We calculated the longitudinal speed of sound and transverse speed of sound of 16 crystals of space group Pm-3m with PBEsol in GPAW 26.7.0, and the table collects the results.

```
crystal,longitudinal speed of sound (km/s),transverse speed of sound (km/s)
ScAl3N4,11.078,6.909
Ti3VN4,10.140,5.974
Mg4SeO3,7.595,4.596
Mg3ZnS4,6.905,4.080
Y3InN,5.568,3.406
Y3TlC,5.014,3.132
Hf3InN4,5.699,3.106
Y3PbC,4.921,3.024
Fe4N,5.834,2.965
Sr3SnO,4.493,2.792
Hf3AlC,4.952,2.737
Ge4Te3Se,4.345,2.696
Ca4Te3Se,4.269,2.497
Ba3PbO,3.397,2.032
Cs4IBr3,2.227,1.185
Cs4I3Br,2.092,1.106
```

Among these crystals, Cs4I3Br has the lowest transverse speed of sound, 1.106 km/s, while that of ScAl3N4 is highest, 6.909 km/s. The transverse speed of sound and the longitudinal speed of sound tend to rise together: a higher transverse speed of sound usually means a higher longitudinal speed of sound. Y3TlC and Fe4N go against this tendency: Y3TlC has the higher transverse speed of sound (3.132 km/s against 2.965 km/s), yet its longitudinal speed of sound, 5.014 km/s, is lower than that of Fe4N, 5.834 km/s.